Calculations with RPBE in VASP gave the degree of spin polarisation near the Fermi level, net spin moment per atom and density of states near the Fermi level shown here. The set covers 6 crystals that contain vanadium. The input structures had been relaxed with PBE first. The column of mean atomic mass needs no calculation. The formula fixes it.

| crystal | degree of spin polarisation (%) | net moment per atom (μB) | mean atomic mass (u) | DOS within 0.2 eV of the Fermi level (states/eV per atom) |
|---|---|---|---|---|
| SrVO3 (cubic perovskite) | 18.02 | 0.075 | 37 | 0.34 |
| Ba2VSbO6 (P4/mmm) | 81.62 | 0.141 | 54 | 0.27 |
| Zr2VRu3Si3 (Amm2) | 24.55 | 0.157 | 69 | 0.62 |
| VO2 (P4_2/mnm) | 98.61 | 0.333 | 28 | 0.51 |
| VO2 (rutile) | 99.13 | 0.334 | 28 | 0.51 |
| V3Ga2Fe3C2 (P-4m2) | 29.60 | 0.484 | 48 | 0.86 |

A higher density of states near the Fermi level usually goes with a larger net spin moment per atom in this table. The trend fails for Zr2VRu3Si3 against VO2 (rutile). Density of states near the Fermi level: 0.62 states/eV per atom and 0.51 states/eV per atom. Net spin moment per atom: 0.157 μB and 0.334 μB. The net spin moment per atom of Zr2VRu3Si3 is smaller despite the higher density of states near the Fermi level.